Transverse speed of sound, band gap and volume per atom of crystals that contain strontium

The table holds calculated transverse speed of sound, band gap and volume per atom. It covers 19 crystals that contain strontium. The calculations used LDA in GPAW 26.7.0.

```
crystal            structure  transverse speed of sound (km/s)  band gap (eV)  volume per atom (Å³)
SrB6                   Pm-3m                             5.736           0.00                10.114
SrTiO3      cubic perovskite                             4.854           1.86                11.513
SrGeO3      cubic perovskite                             4.693           0.35                10.762
BaSrNbAlO6             F-43m                             4.352           3.14                11.809
BaSrZrTiO6             F-43m                             4.268           2.41                12.858
Sr2ZrSnO6              Fm-3m                             4.032           4.48                13.230
BaSrZrSnO6             F-43m                             3.935           4.61                13.554
SrHfO3      cubic perovskite                             3.762           3.66                13.491
SrCaRu4P4               Cmmm                             3.499           0.00                16.078
SrAlGeH                 P3m1                             3.223           0.46                18.211
BaSrLi2P2               Imm2                             3.116           0.96                22.599
Ba3SrLi4P4              C2/m                             2.977           0.80                23.367
SrCaFe4As4              Cmmm                             2.972           0.00                16.030
SrLiAs                 P-6m2                             2.744           0.59                22.692
SrScGeH                P-6m2                             2.722           0.00                19.521
SrClF                 P4/nmm                             2.675           5.55                18.352
SrAgAs              P6_3/mmc                             2.438           0.00                23.235
SrCu2Se2              I4/mmm                             1.966           0.75                18.786
Sr2Hg                 I4/mmm                             1.613           0.00                35.259
```

There is a negative tendency. Where the transverse speed of sound is higher, the volume per atom is mostly smaller. Compare Ba3SrLi4P4 and SrCu2Se2. The transverse speed of sound of Ba3SrLi4P4 is higher: 2.977 km/s against 1.966 km/s. But its volume per atom is larger: 23.367 Å³ against 18.786 Å³. Of all entries, SrB6 has the highest transverse speed of sound: 5.736 km/s. At the other end is Sr2Hg, with 1.613 km/s.